**Table of electron affinity, ionisation energy and band gap for films that contain oxygen**

This table holds calculated electron affinity, ionisation energy and band gap for 16 films that contain oxygen. The method was r2SCAN, run in the unnamed code. The geometries were not relaxed in these runs. They had been relaxed with PBEsol before.

```
crystal           crystal structure                    film  electron affinity (eV)  ionisation energy (eV)  band gap (eV)
SnO2(010)                      Pbca                   9.7 Å                   6.302                     8.5            2.2
TiO2(110)                         –  10 Å, O at the surface                   5.997                     7.8            1.8
TiNiO3(0001)                    R-3                  18.1 Å                   7.014                     7.5            0.5
HfSiO4(100)                  Pmn2_1                   6.0 Å                   2.865                     7.4            4.6
SbPO4(010)                   P2_1/m                  10.9 Å                   3.090                     7.1            4.0
HfTiO4(001)                    C2/m                  21.6 Å                   3.436                     6.5            3.0
CdTiO3(10-11)                   R-3                  17.3 Å                   3.123                     6.4            3.3
Sr2ZrHfO6(100)                 I4/m                  11.5 Å                   1.760                     6.2            4.5
MgZn4O5(100)                    I-4                  14.4 Å                   4.590                     6.2            1.6
Y2O3(100)                      C2/m                  11.3 Å                   1.301                     5.4            4.1
LaCoO3(11-20)                  R-3c                  10.8 Å                   4.933                     5.2            0.3
Ag2O(111)                     Pn-3m                   8.1 Å                   4.369                     5.1            0.8
Cu2O(111)                     Pn-3m                   9.8 Å                   4.074                     4.8            0.8
In2AgAuO4(11-20)              P-6m2                   6.6 Å                   4.524                     4.7            0.2
LaLuY2O6(11-20)                P3m1                   3.7 Å                   1.391                     4.7            3.3
Ca3CdO4(110)                 P4/mmm                  11.9 Å                   1.881                     4.3            2.4
```

Crystals with a larger electron affinity mostly have a smaller band gap. Check SnO2(010) and In2AgAuO4(11-20) for yourself. SnO2(010) has the larger electron affinity (6.302 eV, against 4.524 eV for In2AgAuO4(11-20)), yet its band gap (2.2 eV) is larger than that of In2AgAuO4(11-20) (0.2 eV). HfSiO4(100) has the largest band gap in the table, at 4.6 eV. In2AgAuO4(11-20) has the smallest, at 0.2 eV.